Exercise: maximum zone-centre phonon frequency without LO shift, minimum optical phonon frequency and Poisson's ratio for a set of crystals that contain oxygen

The values in the table were not taken from experiment but calculated with MACE-MPA-0 in MACE: they gave the maximum zone-centre phonon frequency without LO shift, minimum optical phonon frequency and Poisson's ratio of 11 crystals that contain oxygen.

| crystal | structure | max. phonon at Γ, no LO shift (cm⁻¹) | min. optical phonon at Γ (cm⁻¹) | Poisson's ratio |
|---|---|---|---|---|
| Ba2RuPbO6 | C2/m | 509.07 | 64.1 | 0.291 |
| TiTaO4 | I-4m2 | 484.20 | 63.9 | 0.422 |
| ZnTeO4 | Pnma | 769.27 | -51.5 | 0.326 |
| SrZrO2 | R3m | 475.44 | 96.9 | 0.353 |
| MgZn2HgO4 | Pm | 506.07 | 36.7 | 0.367 |
| NaLiLa2Hf4O12 | P1 | 764.81 | 66.9 | 0.260 |
| LaLuO3 | P6_3/mmc | 576.42 | 55.0 | 0.311 |
| Ba4Zr5PbO15 | P4/mmm | 737.13 | -93.3 | 0.272 |
| Al2SiSnO6 | R3 | 758.24 | 121.9 | 0.341 |
| ZrSi2GeN4O2 | P1 | 887.01 | 97.6 | 0.275 |
| Ca3SiO | Pm-3m | 335.71 | 102.8 | 0.211 |

In this table, the maximum zone-centre phonon frequency without LO shift and the Poisson's ratio showed no clear relation to each other. The Poisson's ratio was highest for TiTaO4 and lowest for Ca3SiO, with values of 0.422 and 0.211. Some phonon frequencies in the table were given with a minus sign. By convention this marked them as imaginary, and an imaginary frequency showed that the structure was not stable in this form.